## Crystals of space group P6/mmm compared by shear modulus, elastic constant C11, Debye temperature and elastic constant C44

These 13 crystals of space group P6/mmm are listed with their shear modulus, elastic constant C11, Debye temperature and elastic constant C44, which we calculated with PET-OMAD-S in UPET.

\begin{tabular}{lrrrr}
\hline
crystal & shear modulus (GPa) & C11 (GPa) & elastic Debye temperature (K) & C44 (GPa) \\
\hline
TiB2 & 248 & 635.3 & 1180.5 & 239 \\
HfTa3B8 & 192 & 547.3 & 623.2 & 230 \\
HfB2 & 208 & 538.1 & 654.6 & 221 \\
WO3 & 111 & 370.6 & 557.5 & 57 \\
YRu3B2 & 97 & 345.5 & 469.9 & 111 \\
CaPt5 & 85 & 272.8 & 295.7 & 85 \\
LiPt5 & 85 & 272.5 & 298.4 & 82 \\
Ti & 52 & 191.8 & 426.7 & 37 \\
LaCu5 & 31 & 138.0 & 262.4 & 29 \\
InAg & 22 & 107.1 & 194.3 & 17 \\
SrZn5 & 34 & 94.7 & 291.8 & 43 \\
NaHg2 & 12 & 60.0 & 127.0 & 9 \\
CaMg10Cd & 16 & 52.4 & 304.9 & 13 \\
\hline
\end{tabular}

On the whole, the crystals with a higher shear modulus are also the ones with a higher elastic constant C11. HfB2 breaks this: its shear modulus is higher than that of HfTa3B8, 208 GPa against 192 GPa, yet its elastic constant C11 is lower, 538.1 GPa against 547.3 GPa. Averaged over the 4 crystals that contain boron, the shear modulus is 186 GPa, against 50 GPa for the rest. The highest shear modulus belongs to TiB2, at 248 GPa, and the lowest shear modulus to NaHg2, at 12 GPa.